The minimum direct gaps of crystals of four elements

In this section we look at 6 crystals of four elements, whose minimum direct gaps were calculated with WC in ABINIT and are given in the table below. All crystal structures had first been relaxed with LDA, and the calculations were then carried out on those structures. The mean atomic mass in the table is not a result of the calculations but follows directly from the formula.

| crystal | structure | mean atomic mass (u) | minimum direct gap (eV) |
|---|---|---|---|
| Mg2SiSnN4 | I-4 | 31 | 2.568 |
| YAlGa2N4 | Pm | 39 | 2.200 |
| LuAlGa2S6 | R3 | 53 | 1.215 |
| YAlGa2P4 | Pm | 47 | 1.173 |
| ScAlGa2S6 | R3 | 40 | 1.121 |
| YAlGa2As4 | Pm | 69 | 0.757 |

The minimum direct gap ranges from 0.757 eV for YAlGa2As4 up to 2.568 eV for Mg2SiSnN4. The table suggests that the minimum direct gap generally runs against the mean atomic mass: crystals whose mean atomic mass is higher mostly have a minimum direct gap that is smaller.

The tendency does not hold for LuAlGa2S6 and ScAlGa2S6. With a higher mean atomic mass (53 u against 40 u), LuAlGa2S6 still has a larger minimum direct gap (1.215 eV against 1.121 eV). In the series YAlGa2N4 2.200 eV, YAlGa2P4 1.173 eV, YAlGa2As4 0.757 eV, only one element changes, moving down a group of the periodic table, and the minimum direct gap falls at every step.